## Computed density, formation energy and mean nearest-neighbour distance for crystals of space group P3m1 that contain tellurium

What follows are the calculated density, formation energy and mean nearest-neighbour distance of 10 crystals of space group P3m1 that contain tellurium. The method was rev-vdW-DF2, and the program was CP2K. No calculation was needed for the mean atomic mass. The chemical formula fixes it.

| crystal | density (g/cm³) | formation energy (eV/atom) | mean atomic mass (u) | mean nearest-neighbour distance (Å) |
|---|---|---|---|---|
| GeBi3SbTe7 | 7.0 | -0.204 | 143 | 3.0910 |
| Ge2BiAsTe5 | 6.5 | -0.140 | 119 | 3.0082 |
| WSnTe4 | 7.5 | 0.159 | 135 | 2.9100 |
| HfTaSnTe6 | 7.4 | -0.366 | 138 | 2.9070 |
| AlGaIn2Te4 | 5.1 | -0.341 | 105 | 2.7323 |
| Zr4TeSe6S | 5.3 | -1.364 | 83 | 2.7020 |
| Cd6Te3Se2S | 5.4 | -0.482 | 104 | 2.6971 |
| Hf2TeSeS2 | 7.0 | -1.491 | 105 | 2.6448 |
| TiMoTe2Se2 | 6.4 | -0.599 | 93 | 2.6353 |
| ZrSi2Te8C | 2.9 | 0.686 | 98 | 2.4365 |

There is a clear tendency here. The mean atomic mass is usually higher when the density is higher. TiMoTe2Se2 and AlGaIn2Te4 go against this tendency. TiMoTe2Se2 has the higher density, 6.4 g/cm³ against 5.1 g/cm³. Yet its mean atomic mass is lower, 93 u against 105 u. Heavier atoms alone do not make a crystal dense. In AlGaIn2Te4, each atom claims 34.328 Å³, against 24.169 Å³ in TiMoTe2Se2. That extra space leaves AlGaIn2Te4 with the lower density. Density is mean atomic mass over volume per atom, and here the volume wins. Ge2BiAsTe5 and TiMoTe2Se2 have nearly the same density, 6.5 g/cm³ and 6.4 g/cm³. Their mean atomic mass differs clearly, 119 u against 93 u.